I run WC calculations in SIESTA for 11 crystals of space group Immm that contain selenium, and the table shows the resulting mean nearest-neighbour distance, lattice parameter c and lattice parameter b. Unlike the other columns, the mean atomic mass follows directly from the formula.

\begin{tabular}{lrrrr}
\hline
crystal & mean nearest-neighbour distance (Å) & c (Å) & b (Å) & mean atomic mass (u) \\
\hline
AlGaIn2Te3Se & 2.88 & 11.8242 & 6.00 & 99 \\
Hg2PbTeSe2 & 2.86 & 12.4111 & 6.14 & 149 \\
Cd3TeSe2 & 2.82 & 12.3549 & 5.81 & 104 \\
Pb3TeSe2 & 3.08 & 13.2708 & 6.28 & 151 \\
Al3GaTe3Se & 2.79 & 11.4504 & 5.78 & 77 \\
ZnHg2TeSe2 & 2.78 & 12.2246 & 5.70 & 125 \\
Sn3TeSe2 & 3.02 & 12.9703 & 6.14 & 107 \\
GaIn3Te3Se & 2.94 & 11.9948 & 6.09 & 109 \\
Ge2SnSe3 & 2.83 & 12.2597 & 5.78 & 83 \\
Al2GaInTe3Se & 2.84 & 11.6913 & 5.89 & 88 \\
MgHg2TeSe2 & 2.83 & 12.2643 & 5.81 & 119 \\
\hline
\end{tabular}

The mean atomic mass and the lattice parameter c mostly go together. A higher mean atomic mass usually comes with a larger lattice parameter c. ZnHg2TeSe2 and Cd3TeSe2 go against this: ZnHg2TeSe2 has the higher mean atomic mass (125 u against 104 u), yet its lattice parameter c is smaller, 12.2246 Å against 12.3549 Å. AlGaIn2Te3Se and Ge2SnSe3 break the trend too: AlGaIn2Te3Se has the higher mean atomic mass (99 u against 83 u), yet its lattice parameter c of 11.8242 Å is smaller than the 12.2597 Å of Ge2SnSe3. Of all the crystals here, Pb3TeSe2 comes out with the largest lattice parameter c (13.2708 Å), while Al3GaTe3Se has the smallest (11.4504 Å).

Keep in mind that calculations like these say nothing about whether each crystal can be made. Some exist only on paper.